# Maximum atomic spin moments across crystals of two elements

This table covers 10 crystals of two elements. Its columns give the maximum atomic spin moments, computed with LDA using FLEUR. One column is different. The mean atomic mass comes from the formula, not from the calculations.

```
crystal             mean atomic mass (u)  max. spin moment of an atom (μB)
NiCu (CsCl type)                    61.1                               0.0
NiAu (P6/mmm)                      127.8                               0.4
CeTe (CsCl type)                   133.9                               0.9
MnS2 (Pa-3)                         39.7                               1.0
MnSe2 (Pa-3)                        71.0                               1.1
MnTe2 (Pa-3)                       103.4                               1.1
LaCo5 (Cccm)                        72.3                               1.2
Fe2Pt3 (R-3m)                      139.4                               2.4
Cr2Te3 (R-3)                        97.4                               2.5
FeNi3 (Cu3Au type)                  58.0                               2.7
```

The mean atomic mass and the maximum atomic spin moment do not track each other here. Knowing one tells you little about the other. In the table, FeNi3 has the largest maximum atomic spin moment. That value is 2.7 μB. At the other end sits NiCu, with 0.0 μB.